### Computed maximum zone-centre phonon frequency without LO shift, birefringence, refractive index and minimum direct gap of some crystals that contain titanium

The table below lists the maximum zone-centre phonon frequency without LO shift, birefringence, refractive index and minimum direct gap of 8 crystals that contain titanium, as calculated with PBE in VASP 6.6.1.

| crystal | max. phonon at Γ, no LO shift (cm⁻¹) | birefringence, extraordinary less ordinary index | long-wavelength refractive index | minimum direct gap (eV) |
|---|---|---|---|---|
| Na2TiCl6 (Fm-3m) | 327.96 | 0.00 | 1.87 | 2.01 |
| HfTiO4 (I-4m2) | 660.26 | −0.15 | 2.32 | 2.47 |
| TiSnO4 (I-4m2) | 733.43 | −0.07 | 2.32 | 2.63 |
| LiLaTi2O6 (P4/mmm) | 771.39 | −0.03 | 2.52 | 2.20 |
| ZrTiGe2O6 (Fm-3m) | 857.26 | 0.00 | 3.00 | 1.65 |
| ZrTiO4 (I4_1/amd) | 875.48 | 0.17 | 2.28 | 3.36 |
| TiSiO4 (I-4) | 1053.53 | 0.00 | 1.61 | 4.21 |
| TiSi3O8 (P3) | 1192.14 | 0.00 | 1.55 | 4.29 |

The highest maximum zone-centre phonon frequency without LO shift in the table belongs to TiSi3O8, at 1192.14 cm⁻¹, and the lowest to Na2TiCl6, at 327.96 cm⁻¹. As a rule, though not always, the crystals whose maximum zone-centre phonon frequency without LO shift is higher are also those whose minimum direct gap is larger. An exception is ZrTiGe2O6: its maximum zone-centre phonon frequency without LO shift is higher than that of HfTiO4 (857.26 cm⁻¹ against 660.26 cm⁻¹), yet its minimum direct gap is smaller (1.65 eV against 2.47 eV).